**The maximum shift of a host atom, maximum gap near the Fermi level and outward shift of the neighbours of point defects in crystals that contain germanium as calculated**

Listed here are the maximum shift of a host atom, maximum gap near the Fermi level and outward shift of the neighbours of 7 point defects in crystals that contain germanium, each value calculated with GFN1-xTB in tblite 0.8.0.

| crystal | crystal structure | defect | max. shift of a host atom (Å) | max. gap near the Fermi level (eV) | mean outward shift of neighbours (Å) |
|---|---|---|---|---|---|
| Si3Ge5 | P-43m | Si-on-Ge antisite (next to 4 Ge), cell of 32 atoms | 0.029 | 0.41 | -0.029 |
| Si3Ge2 | R3m | Si-on-Ge antisite (next to 4 Ge), cell of 40 atoms | 0.037 | 0.39 | -0.031 |
| SiGe4 | R-3m | Si-on-Ge antisite (site 4 of 4), cell of 30 atoms | 0.039 | 0.24 | -0.038 |
| SiGe | Cm | Si-on-Ge antisite (site 3 of 5), cell of 30 atoms | 0.043 | 0.39 | -0.040 |
| Si5Ge3 | R3m | Si-on-Ge antisite (site 3 of 3), cell of 32 atoms | 0.054 | 0.32 | -0.049 |
| Si3Ge2C5 | P3m1 | C-on-Ge antisite (site 1 of 2), cell of 40 atoms | 0.352 | 2.00 | -0.323 |
| GeC | – | C-on-Ge antisite, sheet, cell of 32 atoms | 0.402 | 1.71 | -0.402 |

In this table the outward shift of the neighbours falls wherever the maximum shift of a host atom rises, with no exception. The outward shift of the neighbours of the Si-on-Ge antisite in Si3Ge5, -0.029 Å, is the largest in the table, and that of the C-on-Ge antisite in GeC, -0.402 Å, is the smallest.